Table of distance to the site's neighbours and change in volume per atom for bismuth-doped crystals

Each row is one of 6 bismuth-doped crystals. The columns give the distance to the site's neighbours and change in volume per atom. These are calculated values, obtained with TPSS in VASP.

```json
[
  {"crystal": "SrTiO3", "crystal structure": "cubic perovskite", "defect": "Bi-doped, cell of 40 atoms", "mean distance to neighbours (Å)": 2.732, "change in volume (%)": -0.04},
  {"crystal": "SnSb", "crystal structure": "rock salt", "defect": "Bi-doped, cell of 32 atoms", "mean distance to neighbours (Å)": 3.134, "change in volume (%)": 0.77},
  {"crystal": "TaNbN2", "crystal structure": "P-6m2", "defect": "Bi-doped, cell of 48 atoms", "mean distance to neighbours (Å)": 2.425, "change in volume (%)": 1.71},
  {"crystal": "Si", "crystal structure": "diamond", "defect": "Bi-doped, cell of 32 atoms", "mean distance to neighbours (Å)": 2.657, "change in volume (%)": 2.07},
  {"crystal": "PtIrSi2", "crystal structure": "Pmn2_1", "defect": "Bi-doped, cell of 32 atoms", "mean distance to neighbours (Å)": 2.762, "change in volume (%)": 3.14},
  {"crystal": "AlNi", "crystal structure": "CsCl type", "defect": "Bi-doped, cell of 32 atoms", "mean distance to neighbours (Å)": 2.747, "change in volume (%)": 5.83}
]
```

In this table, the change in volume per atom says little about the distance to the site's neighbours. The largest change in volume per atom belongs to Bi-doped AlNi (5.83 %). The smallest change in volume per atom belongs to Bi-doped SrTiO3 (−0.04 %).